I ran SevenNet-l3i5 calculations in SevenNet on 9 point defects in crystals that contain nitrogen, and the table below collects their distance to the site's neighbours and change in volume per atom.

```
crystal    crystal structure                      defect  mean distance to neighbours (Å)  change in volume (%)
YSc4GaN6                P2/m   C-doped, cell of 24 atoms                            2.287                 1.201
HfTiN2                P4/mmm   O-doped, cell of 32 atoms                            2.279                 0.284
YZrN2                   R-3m  Ti-doped, cell of 28 atoms                            2.281                -1.268
Y2GaInN4               P-42m  Zn-doped, cell of 32 atoms                            2.166                -1.280
Sc2InN3                 C2/m                     8.33% C                            2.287                 0.419
TaNO                    C2/m  Re-doped, cell of 36 atoms                            2.007                -0.583
TaMoN                 P4/nmm                      25% As                            2.832                22.626
TaVN2                    P-6                    11.1% Sb                            2.341                 1.526
Nb3CrMoN5               P3m1                        5% S                            2.360                 1.602
```

I find the largest distance to the site's neighbours for TaMoN with 25% As (2.832 Å) and the smallest for Re-doped TaNO (2.007 Å). Where the distance to the site's neighbours is larger, the change in volume per atom is usually larger too. Compare Ti-doped YZrN2 with O-doped HfTiN2: Ti-doped YZrN2 has the larger distance to the site's neighbours (2.281 Å versus 2.279 Å), but a change in volume per atom (-1.268 %) that is smaller than that of O-doped HfTiN2 (0.284 %).